Each of the 8 point defects in crystals that contain sulfur in this table has its outward shift of the neighbours, defect formation energy and density of states near the Fermi level from an r2SCAN calculation run in the unnamed code.

```
crystal,crystal structure,defect,mean outward shift of neighbours (Å),defect formation energy (eV),DOS within 0.4 eV of the Fermi level (states/eV per atom)
SnSb2Te2S2,R-3m,"Sn-on-Te antisite, cell of 28 atoms",-0.15,-1.0,0.35
AlGa2In3Te4S4,Pm,"Ga-on-S antisite (site 2 of 4), cell of 28 atoms",-0.03,1.9,0.22
Zr5S8,R-3m,"Zr vacancy (site 2 of 3), cell of 25 atoms",0.03,2.6,0.25
LaS,rock salt,"S vacancy, cell of 31 atoms",0.04,5.3,0.58
NbS2,–,"Nb-on-S antisite, sheet, cell of 36 atoms",0.07,6.3,0.57
CuAsS,Pnma,"Cu-on-S antisite, cell of 24 atoms",0.15,2.8,0.17
Sn4S5,I4/m,"Sn vacancy, cell of 35 atoms",0.16,-0.4,0.32
Cu3AsS4,P-43m,"S vacancy, cell of 31 atoms",0.39,1.0,0.33
```

Across the table, defect formation energies run from −1.0 eV for the Sn-on-Te antisite in SnSb2Te2S2 to 6.3 eV for the Nb-on-S antisite in NbS2. There is no obvious trend linking density of states near the Fermi level to defect formation energy among these crystals.

The energies given are those of neutral defects, where atoms are exchanged with the pure elements.